### Longitudinal speed of sound, elastic constant C44, maximum zone-centre phonon frequency without LO shift and mean nearest-neighbour distance of crystals of space group I-4m2

This table shows the longitudinal speed of sound, elastic constant C44, maximum zone-centre phonon frequency without LO shift and mean nearest-neighbour distance of 9 crystals of space group I-4m2. None of the values is measured: all were calculated in SevenNet with SevenNet-0.

```
crystal,longitudinal speed of sound (km/s),C44 (GPa),"max. phonon at Γ, no LO shift (cm⁻¹)",mean nearest-neighbour distance (Å)
ZrHfC2O8,6.938,110,912,1.538
HfTiSiGeO8,7.367,58,913,1.763
ZrGeO4,6.855,43,685,1.955
La2Ti3MnO10,6.366,52,758,1.998
La3Si2N3O4,6.741,113,993,2.106
Li2ScInO4,6.061,65,532,2.147
Ga2CuPSe2,4.437,30,305,2.405
SrMnAgAs2,3.563,9,164,2.798
InAu2Pd,3.204,15,119,2.929
```

Among the crystals in the table, La3Si2N3O4 has the highest maximum zone-centre phonon frequency without LO shift (993 cm⁻¹), and InAu2Pd has the lowest maximum zone-centre phonon frequency without LO shift (119 cm⁻¹). Crystals with a higher longitudinal speed of sound tend to have a higher maximum zone-centre phonon frequency without LO shift as well. ZrHfC2O8 and La3Si2N3O4 are one example that goes against this tendency. ZrHfC2O8 has the higher longitudinal speed of sound (6.938 km/s against 6.741 km/s), but its maximum zone-centre phonon frequency without LO shift is lower: 912 cm⁻¹ against 993 cm⁻¹.